## Computed volume per atom and maximum zone-centre phonon frequency without LO shift for crystals that contain strontium

Listed here are the volume per atom and maximum zone-centre phonon frequency without LO shift of 14 crystals that contain strontium. Each value was computed with r2SCAN in the unnamed plane-wave code.

```
crystal,structure,volume per atom (Å³),"max. phonon at Γ, no LO shift (cm⁻¹)"
SrCd2Sb2,P-3m1,30.803,135.68
SrGe4,I4/mmm,22.628,193.49
SrCuP,P6_3/mmc,20.694,262.91
SrNiWAs2,I-4m2,20.165,266.92
SrMg2Si2,P-3m1,26.141,279.54
SrO,P6_3/mmc,20.310,318.86
Sr2MnO3,Immm,14.701,534.59
SrCu2O3,Cmmm,13.191,600.23
SrNbO3,cubic perovskite,13.167,608.02
SrMoTeO6,P312,14.793,703.42
Sr2TiPbO6,P4/mmm,13.531,773.60
Sr2ScRuO6,Fm-3m,12.739,830.70
Sr2LaNbO6,Fm-3m,15.936,843.51
Sr2CaGa3Si3H3,R3,18.182,1175.21
```

Of these crystals, SrCd2Sb2 has the largest volume per atom, at 30.803 Å³. Sr2ScRuO6 has the smallest volume per atom, at 12.739 Å³. The volume per atom and the maximum zone-centre phonon frequency without LO shift tend to run opposite. A larger volume per atom usually comes with a lower maximum zone-centre phonon frequency without LO shift. An exception is Sr2CaGa3Si3H3. It has a larger volume per atom than SrCu2O3 (18.182 Å³ and 13.191 Å³), yet a higher maximum zone-centre phonon frequency without LO shift (1175.21 cm⁻¹ and 600.23 cm⁻¹). Crystals that contain oxygen, 8 of them, have a mean volume per atom of 14.796 Å³. The remaining ones have a mean of 23.102 Å³.

Such calculations leave open whether the crystals can be made. Some of them have not gone beyond paper.